Density of states near the Fermi level, net spin moment per atom and work function of films that contain iron

We calculated the density of states near the Fermi level, net spin moment per atom and work function of 7 films that contain iron with PBE, using SIESTA. The results are given in the table. We took the structures from earlier relaxations with PBEsol.

| crystal | crystal structure | film | DOS within 0.2 eV of the Fermi level (states/eV per atom) | net moment per atom (μB) | work function (eV) |
|---|---|---|---|---|---|
| MnFeP2(010) | Pmn2_1 | 15.5 Å | 0.71 | 0.43 | 4.67 |
| MnFe2Ni3(110) | Pmmm | 8.1 Å | 0.81 | 1.78 | 4.62 |
| FeNi(10-10) | R-3m | 5.7 Å | 1.09 | 1.77 | 4.19 |
| FeRu2Sn(110) | Heusler | 4.3 Å | 1.40 | 0.75 | 4.37 |
| FeCo2Pt(110) | Pmmm | 6.3 Å | 1.09 | 1.70 | 4.83 |
| Fe3Pd(110) | Fm-3m | 8.3 Å | 0.90 | 2.22 | 4.46 |
| AlFeCo2(110) | Heusler | 8.0 Å | 0.72 | 1.21 | 4.54 |

The net spin moment per atom ranges from 0.43 μB for MnFeP2(010) to 2.22 μB for Fe3Pd(110). In this set, the work function does not follow the net spin moment per atom in any clear way.